We compute the Debye temperature, mean nearest-neighbour distance and Poisson's ratio of 11 crystals of three elements with PET-OMat-S, using UPET 0.3.1, and collect the results in the table.

```json
[
  {"crystal": "TiCr4C5 (R-3m)", "elastic Debye temperature (K)": 845.93, "mean nearest-neighbour distance (Å)": 2.05, "Poisson's ratio": 0.242},
  {"crystal": "Si10GeC (Cm)", "elastic Debye temperature (K)": 571.07, "mean nearest-neighbour distance (Å)": 2.22, "Poisson's ratio": 0.240},
  {"crystal": "ZnGeN2 (P3m1)", "elastic Debye temperature (K)": 539.44, "mean nearest-neighbour distance (Å)": 1.89, "Poisson's ratio": 0.263},
  {"crystal": "Mn2ReSi (Heusler)", "elastic Debye temperature (K)": 404.16, "mean nearest-neighbour distance (Å)": 2.49, "Poisson's ratio": 0.358},
  {"crystal": "TiV3Mo8 (P-4m2)", "elastic Debye temperature (K)": 322.94, "mean nearest-neighbour distance (Å)": 2.73, "Poisson's ratio": 0.384},
  {"crystal": "Zn5TeS4 (I-4m2)", "elastic Debye temperature (K)": 304.91, "mean nearest-neighbour distance (Å)": 2.40, "Poisson's ratio": 0.296},
  {"crystal": "LaPd2Si3 (P6/mmm)", "elastic Debye temperature (K)": 294.74, "mean nearest-neighbour distance (Å)": 2.69, "Poisson's ratio": 0.350},
  {"crystal": "La3AlC (Pm-3m)", "elastic Debye temperature (K)": 275.62, "mean nearest-neighbour distance (Å)": 2.81, "Poisson's ratio": 0.231},
  {"crystal": "Li2InPb (Heusler)", "elastic Debye temperature (K)": 179.33, "mean nearest-neighbour distance (Å)": 3.01, "Poisson's ratio": 0.282},
  {"crystal": "InNi2Sb (P4/mmm)", "elastic Debye temperature (K)": 148.12, "mean nearest-neighbour distance (Å)": 2.77, "Poisson's ratio": 0.449},
  {"crystal": "Cd2AsCl (P3m1)", "elastic Debye temperature (K)": 142.81, "mean nearest-neighbour distance (Å)": 2.65, "Poisson's ratio": 0.348}
]
```

- The mean nearest-neighbour distance reaches its maximum for Li2InPb (3.01 Å) and its minimum for ZnGeN2 (1.89 Å).
- Where the Debye temperature is higher, the mean nearest-neighbour distance is usually smaller.
- An exception is La3AlC, whose Debye temperature of 275.62 K is higher than that of Cd2AsCl (142.81 K), while its mean nearest-neighbour distance, 2.81 Å, is larger than that of Cd2AsCl, 2.65 Å.